The table collects the calculated mean nearest-neighbour distance and band gap of 7 crystals of space group P3m1 that contain antimony, obtained with PBE+D4 as implemented in VASP. No calculation is required for the mean atomic mass, which is determined by the formula.

| crystal | mean nearest-neighbour distance (Å) | mean atomic mass (u) | band gap (eV) |
|---|---|---|---|
| Cu2SbBr | 2.46 | 82 | 0.00 |
| Bi2Sb4Te5Se | 3.02 | 135 | 0.00 |
| Cu2SbI | 2.54 | 94 | 0.00 |
| Bi5SbTe5Se | 3.06 | 157 | 0.00 |
| AlIn2Sb3 | 2.74 | 104 | 0.15 |
| AlGaSbAs | 2.51 | 73 | 0.29 |
| AlGa2Sb3 | 2.65 | 89 | 0.29 |

In most cases, the mean atomic mass is higher where the mean nearest-neighbour distance is larger. An exception to this tendency is provided by AlGaSbAs and Cu2SbBr: AlGaSbAs has the larger mean nearest-neighbour distance of the two (2.51 Å against 2.46 Å), yet its mean atomic mass (73 u) is lower than that of Cu2SbBr (82 u). The largest mean nearest-neighbour distance in the table is found for Bi5SbTe5Se (3.06 Å), and the smallest mean nearest-neighbour distance for Cu2SbBr (2.46 Å). Whether all of these crystals can be made is not shown by calculations of this kind, and several exist only on paper.